Using SevenNet with SevenNet-l3i5, elastic constant C12 and Debye temperature were calculated for 8 crystals of space group R32. The table gives the results.

```
crystal   C12 (GPa)  elastic Debye temperature (K)
VCr2N3          286                         863.90
VMo2N3          250                         586.32
Ta2NbN3         243                         584.77
AlInO3          166                         571.15
LaScO3          130                         419.92
AlInS3           73                         331.30
Sc4Se3O3        111                         314.04
AlInSe3          60                         216.28
```

A higher Debye temperature tends to come with a higher elastic constant C12 in this set. Not every pair fits. AlInS3 has 331.30 K for the Debye temperature and Sc4Se3O3 has 314.04 K, but the elastic constant C12 of AlInS3 (73 GPa) is lower than that of Sc4Se3O3 (111 GPa).